## A survey of point defects in crystals that contain zirconium by calculated maximum gap near the Fermi level and defect formation energy

For 14 point defects in crystals that contain zirconium, the maximum gap near the Fermi level and defect formation energy listed here were calculated with r2SCAN, using VASP.

```
crystal     crystal structure                                               defect  max. gap near the Fermi level (eV)  defect formation energy (eV)
ZrHfO4                     Pc                         Hf vacancy, cell of 23 atoms                                3.12                          17.1
ZrHf3O8                  Amm2           Hf vacancy (site 1 of 2), cell of 23 atoms                                2.65                          17.2
ZrCoBi           half-Heusler                         Bi vacancy, cell of 23 atoms                                0.42                           5.0
NaLaZr2O6                Imm2                  La-on-Na antisite, cell of 40 atoms                                4.36                          -0.2
Sr2ZrTiO6                I4/m                         Sr vacancy, cell of 39 atoms                                3.06                           9.5
ZrHf2N4                  Cmcm                  Hf-on-Zr antisite, cell of 42 atoms                                0.29                          -0.1
Ba2ZrSnO6              P4/mmm  O vacancy (next to 1 Sn and 1 Zr), cell of 29 atoms                                1.99                           4.8
ZrHfTeS3                    –            S-on-Te antisite, sheet, cell of 36 atoms                                0.52                          -1.2
Zr2HfTiO8                C222  O vacancy (next to 1 Ti and 2 Zr), cell of 35 atoms                                2.70                           6.3
Ba2ZrTe2S2             I4/mmm                    Te interstitial, cell of 36 atoms                                0.44                           1.6
ZrMnF6                  Fm-3m                         Mn vacancy, cell of 31 atoms                                2.70                           7.8
BaZrS3                   Pnma                         Ba vacancy, cell of 39 atoms                                1.24                           7.7
ZrTi2Pb3O9               Pmm2    Zr-on-Pb antisite (site 1 of 2), cell of 30 atoms                                2.73                          -2.4
ZrO2                 P4_2/mnm                     H interstitial, cell of 25 atoms                                4.30                           2.1
```

In this table the maximum gap near the Fermi level and the defect formation energy show no clear relation. Similar in maximum gap near the Fermi level (2.65 eV and 2.70 eV), the crystals the Hf vacancy in ZrHf3O8 and the O vacancy in Zr2HfTiO8 nonetheless differ markedly in defect formation energy, at 17.2 eV and 6.3 eV.

Here the defects carry no charge, and their energies assume exchange of atoms with the pure elements.